Calculated values of the density of states near the Fermi level and net spin moment per atom are reported for 13 crystals of four elements. All calculations were performed with VASP 6.6.1 at the PBE level. Prior to these calculations, all structures were relaxed with PBEsol.

```
crystal     structure  DOS within 0.2 eV of the Fermi level (states/eV per atom)  net moment per atom (μB)
Sr2NbRuO6        C2/m                                                        0.3                     0.102
Ce2AlRuO6      P4/mmm                                                        1.3                     0.130
Sc2V2CoCu      P4/mmm                                                        0.7                     0.131
Sr2TiCoO6      P4/mmm                                                        0.4                     0.135
Sc2CoSiN4       P-6m2                                                        0.8                     0.142
Sr2HfRuO6        I4/m                                                        0.3                     0.200
Y2CoNiO6        P-6m2                                                        0.7                     0.218
Sr2RuS2O2      I4/mmm                                                        0.5                     0.275
ScCrInC         P-6m2                                                        0.8                     0.343
TlFeNiS2        I-4m2                                                        0.6                     0.407
Cr2GaCuSe6         R3                                                        0.3                     0.434
HfTi2Cr2N5        R3m                                                        0.3                     0.493
Cr2AlCuTe6         R3                                                        0.5                     0.512
```

- For the crystals considered here, net spin moment per atom and density of states near the Fermi level vary largely independently of each other.
- When the crystals are divided according to whether they contain chromium, mean net spin moments per atom of 0.446 μB (for the 4 that do) and 0.193 μB (for the others) are obtained.
- Among the crystals listed, Cr2AlCuTe6 exhibits the largest net spin moment per atom, at 0.512 μB, while Sr2NbRuO6 exhibits the smallest, at 0.102 μB.
- A close match in net spin moment per atom between Ce2AlRuO6 (0.130 μB) and Sc2V2CoCu (0.131 μB) is not reflected in the density of states near the Fermi level, which amounts to 1.3 states/eV per atom and 0.7 states/eV per atom, respectively.

It is not shown by such calculations that all of these crystals can be produced, and several are known only from theory.